This table summarizes surface energy and minimum direct gap of 9 films that contain gallium, as computed at the PBE level with Quantum ESPRESSO.

```
crystal           crystal structure   film  surface energy (J/m²)  minimum direct gap (eV)
GaIn4Sb5(010)                    Cm  7.0 Å                   0.38                     0.58
Al2GaIn2Sb5(100)               Imm2  9.1 Å                   0.42                     0.90
Al2Ga2C3(11-20)                R-3m  8.4 Å                   1.55                     1.16
Ga4SbAs2P(010)                   Cm  6.2 Å                   0.56                     0.58
Al4GaP5(11-20)                  R3m  5.8 Å                   0.92                     0.52
GaInSb2(11-20)                 P3m1  4.5 Å                   0.28                     1.34
Ga2BiP(11-20)                   R3m  4.2 Å                   0.24                     1.45
Al2GaInN4(100)                  I-4  4.6 Å                   2.18                     0.55
Ga5Sb4As(100)                 I-4m2  4.3 Å                   0.37                     0.69
```

- Among all entries, Ga2BiP(11-20) has the largest minimum direct gap at 1.45 eV, while Al4GaP5(11-20) has the smallest at 0.52 eV.
- Crystals with a larger minimum direct gap tend to have a lower surface energy.
- This does not hold for Al2Ga2C3(11-20) and GaIn4Sb5(010): Al2Ga2C3(11-20) has the larger minimum direct gap (1.16 eV against 0.58 eV), but its surface energy is higher (1.55 J/m² against 0.38 J/m²).